For 8 crystals of the CsCl type, the volume per atom and density were calculated with HSE06, using the unnamed code, and are collected in the table below. The mean atomic mass is simply worked out from the formula, not obtained from the calculations.

| crystal | mean atomic mass (u) | volume per atom (Å³) | density (g/cm³) |
|---|---|---|---|
| PbSe | 143 | 26.55 | 8.947 |
| SnTe | 123 | 29.04 | 7.042 |
| SnO | 67 | 14.82 | 7.547 |
| MgSe | 52 | 20.18 | 4.250 |
| GaF | 44 | 15.93 | 4.624 |
| KCl | 37 | 27.73 | 2.232 |
| SiO | 22 | 10.93 | 3.349 |
| MgB | 18 | 12.05 | 2.419 |

With 8.947 g/cm³, the density of PbSe is the highest in the table. The density of KCl, 2.232 g/cm³, is the lowest. The density mostly follows the mean atomic mass: crystals with a higher mean atomic mass generally show a higher density. The trend does not hold for SnTe and SnO. Although SnTe has the higher mean atomic mass, 123 u compared with 67 u, its density of 7.042 g/cm³ is lower than that of SnO, 7.547 g/cm³. For SnTe the lower density follows from the space its atoms occupy. Each atom has 29.04 Å³, while in SnO each has 14.82 Å³, and this outweighs the heavier atoms of SnTe.